Crystals of space group Immm that contain nitrogen: lattice parameter b and band gap

The table lists lattice parameter b and band gap for 11 crystals of space group Immm that contain nitrogen. All values were calculated with PBEsol in CP2K. It is not shown by calculations of this kind that all these crystals can be made. Some have only been described on paper.

| crystal | b (Å) | band gap (eV) |
|---|---|---|
| Sc2GaN3 | 4.4692 | 0.79 |
| Sc2AlN3 | 4.4208 | 0.39 |
| La2TaN3O | 4.0377 | 0.26 |
| Y2TaN3O | 3.9592 | 0.18 |
| Lu2TaN3O | 3.9425 | 0.16 |
| Sc3SN2 | 4.8187 | 0.00 |
| TaAl2N3O | 4.1091 | 0.00 |
| Nb3CN2 | 4.3961 | 0.00 |
| Sc2TaN3O | 3.9511 | 0.00 |
| HfTi2CN2 | 4.3950 | 0.00 |
| Sc3S2N | 4.9650 | 0.00 |

Of all entries, Sc3S2N has the largest lattice parameter b (4.9650 Å) and Lu2TaN3O the smallest (3.9425 Å). The band gap and the lattice parameter b appear unrelated here.